Table of density of states near the Fermi level, surface energy and mean nearest-neighbour distance for films that contain lanthanum

8 films that contain lanthanum were calculated with PBE in VASP. The table gives their density of states near the Fermi level, surface energy and mean nearest-neighbour distance.

| crystal | crystal structure | film | DOS within 0.2 eV of the Fermi level (states/eV per atom) | surface energy (J/m²) | mean nearest-neighbour distance (Å) |
|---|---|---|---|---|---|
| LaMgHg2(110) | Heusler | 7.9 Å | 0.9 | 0.734 | 3.15 |
| La3Sn(111) | Cu3Au type | 11.7 Å | 1.4 | 0.757 | 3.43 |
| LaCu2Sn2(100) | P4/nmm | 9.0 Å | 0.6 | 0.898 | 2.73 |
| LaIr2As2(100) | P4/nmm | 8.7 Å | 0.5 | 0.918 | 2.59 |
| La2InCu2(101) | P4/mbm | 3.5 Å | 1.0 | 0.971 | 2.75 |
| La2CdCu2(100) | Cmmm | 6.5 Å | 1.1 | 0.974 | 2.80 |
| LaNi2B2C(100) | I4/mmm | 5.7 Å | 0.5 | 1.703 | 1.86 |
| LaB6(110) | Pm-3m | 5.9 Å | 0.5 | 2.809 | 1.88 |

Where the mean nearest-neighbour distance is larger, the density of states near the Fermi level is usually higher too. Counterexample: LaMgHg2(110), mean nearest-neighbour distance 3.15 Å, density of states near the Fermi level 0.9 states/eV per atom, against La2InCu2(101), mean nearest-neighbour distance 2.75 Å, density of states near the Fermi level 1.0 states/eV per atom. The mean nearest-neighbour distance is larger for LaMgHg2(110), the density of states near the Fermi level lower. With mean nearest-neighbour distances of 2.73 Å and 2.75 Å, LaCu2Sn2(100) and La2InCu2(101) are almost equal in mean nearest-neighbour distance, while their densities of states near the Fermi level of 0.6 states/eV per atom and 1.0 states/eV per atom differ clearly.